## Computed values of band gaps for crystals that contain gallium

The table below contains 10 crystals that contain gallium, together with their band gaps as calculated in VASP with PBE+D4. The structures entering these calculations were taken from an earlier relaxation with PBE+D3(BJ). The mean atomic mass is given by the formula of each crystal and does not come from the calculations.

```
crystal               mean atomic mass (u)  band gap (eV)
GaS (R-3m)                              51          1.426
Ga3InS4 (P3m1)                          57          1.280
Ga2SeS (P3m1)                           63          1.105
GaInS2 (R3m)                            62          0.943
AlGaTeSe (Pm)                           76          0.622
GaIn2Se2S (Cm)                          82          0.621
Ga3InSe4 (P3m1)                         80          0.606
Al5GaTl6Se9S3 (P31m)                    93          0.479
AlGa3Te2Se2 (Cm)                        81          0.466
Ga2TeSe (R3m)                           87          0.339
```

In most cases, the crystals with a higher mean atomic mass are those with a smaller band gap. One exception concerns Ga2SeS and GaInS2. The mean atomic mass is higher for Ga2SeS (63 u) than for GaInS2 (62 u), while the band gap of Ga2SeS, at 1.105 eV, is larger than that of GaInS2, at 0.943 eV.